Listed below are 10 films that contain aluminium together with their minimum direct gap, electron affinity and ionisation energy. These quantities were computed at the WC level, and SIESTA was used for all calculations. All calculations were performed on geometries previously relaxed with r2SCAN.

```
crystal             crystal structure    film  minimum direct gap (eV)  electron affinity (eV)  ionisation energy (eV)
AlInO3(11-20)                     R3c   7.7 Å                     1.79                   4.763                   6.552
AlGaInAs3(010)                   Imm2   6.2 Å                     0.77                   4.701                   5.000
Al3AsPN(11-20)                   P3m1   5.5 Å                     0.68                   4.488                   5.103
Al3GaO6(11-20)                    R-3   9.8 Å                     3.41                   4.367                   7.776
AlGa2As3(11-20)                  P3m1  10.0 Å                     1.20                   4.191                   4.995
Al3GaIn2As3P3(010)                 Cm  18.2 Å                     1.33                   4.014                   5.104
Al2GaSb3(11-20)                  P3m1   8.7 Å                     1.15                   3.919                   4.669
AlIn2SbAs2(100)                  Imm2   8.5 Å                     1.02                   3.785                   4.806
GaAlN2(11-20)                    P3m1   6.3 Å                     2.30                   3.506                   5.809
YAlO3(11-20)                     R-3c  10.5 Å                     4.15                   2.320                   6.466
```

On the whole, crystals with a higher ionisation energy are found to have a larger minimum direct gap. An exception is found for Al3AsPN(11-20) and Al2GaSb3(11-20). The ionisation energy of Al3AsPN(11-20) is higher (5.103 eV against 4.669 eV), yet its minimum direct gap is smaller (0.68 eV against 1.15 eV). The ionisation energy of AlInO3(11-20) and YAlO3(11-20) is almost the same (6.552 eV and 6.466 eV), but their minimum direct gap differs clearly (1.79 eV and 4.15 eV). The smallest minimum direct gap is obtained for Al3AsPN(11-20), with 0.68 eV, and the largest for YAlO3(11-20), with 4.15 eV.